Calculated gap between filled and empty levels and maximum atomic spin moment of point defects in crystals that contain oxygen

For 9 point defects in crystals that contain oxygen we compute the gap between filled and empty levels and maximum atomic spin moment with PBEsol in CP2K. The table gives the values.

| crystal | crystal structure | defect | gap between filled and empty levels (eV) | max. spin moment of an atom (μB) |
|---|---|---|---|---|
| BaTiO3 | Amm2 | 25% Cd | 0.0 | 0.00 |
| AlGaIn2O6 | R3 | Cd-doped, cell of 40 atoms | 0.0 | 0.13 |
| GeC3O8 | C2 | B-doped, cell of 24 atoms | 0.0 | 0.15 |
| TiO2 | C2 | 25% Al | 0.2 | 0.49 |
| ZnCdSiO4 | I2_12_12_1 | Cd-on-Si antisite, cell of 28 atoms | 0.0 | 0.49 |
| MoO3 | – | 12.5% Ta, sheet | 0.3 | 0.73 |
| MgV2O6 | C2/m | 8.33% N | 1.0 | 0.87 |
| Ga2O3 | C2/m | 5.56% N | 1.2 | 0.93 |
| GeO2 | P4_12_12 | Ge vacancy, cell of 23 atoms | 1.3 | 0.99 |

In most cases a larger maximum atomic spin moment comes with a larger gap between filled and empty levels.